For 17 films with (010) faces, the ionisation energy and mean nearest-neighbour distance were calculated with LDA using GPAW 26.7.0. The results are given below.

```
crystal          crystal structure    film  ionisation energy (eV)  mean nearest-neighbour distance (Å)
BaZn2As2(010)                 Pnma   6.3 Å                    4.25                               2.5712
Sc2GeTe3Se(010)               Imm2   5.7 Å                    4.80                               2.6712
GeSnS2(010)                     Cm   7.7 Å                    4.81                               2.4752
Pt3Se4S2(010)                   Cm   3.7 Å                    4.88                               2.2838
Bi3SbTe4S2(010)                 Cm   4.2 Å                    4.90                               2.6500
V2Mn2O7(010)                  C2/m   8.5 Å                    4.98                               1.7568
La2S3(010)                    Pnma   8.2 Å                    5.11                               2.7183
AlIn3As4(010)                   Cm  10.5 Å                    5.17                               2.5128
In3As2P(010)                  Imm2   6.3 Å                    5.20                               2.5565
GaAlAs2(010)                    Cm  17.9 Å                    5.28                               2.4239
AlIn2As2P(010)                  Cm   6.2 Å                    5.38                               2.4372
Al2In2As3P(010)                 Cm   4.1 Å                    5.64                               2.3959
GeSe2(010)                    Fdd2   9.7 Å                    5.98                               2.3617
Zn3SeS2(010)                    Cc  17.2 Å                    6.03                               2.2872
Ge2SiN4(010)                P2_1/m   7.5 Å                    6.13                               1.7377
Si2GeN4(010)                P2_1/m   5.9 Å                    6.41                               1.6865
YTaO4(010)                    P2/c   5.4 Å                    7.95                               1.9210
```

YTaO4(010) shows the highest ionisation energy, 7.95 eV, while BaZn2As2(010) shows the lowest ionisation energy, 4.25 eV. Crystals with a higher ionisation energy tend to have a smaller mean nearest-neighbour distance. The tendency does not hold for In3As2P(010) and Pt3Se4S2(010). Although In3As2P(010) has the higher ionisation energy, 5.20 eV compared with 4.88 eV, its mean nearest-neighbour distance of 2.5565 Å is larger than the 2.2838 Å of Pt3Se4S2(010). Likewise, AlIn2As2P(010) has a higher ionisation energy than V2Mn2O7(010) (5.38 eV and 4.98 eV, respectively), while the mean nearest-neighbour distance of AlIn2As2P(010) (2.4372 Å) is larger than that of V2Mn2O7(010) (1.7568 Å).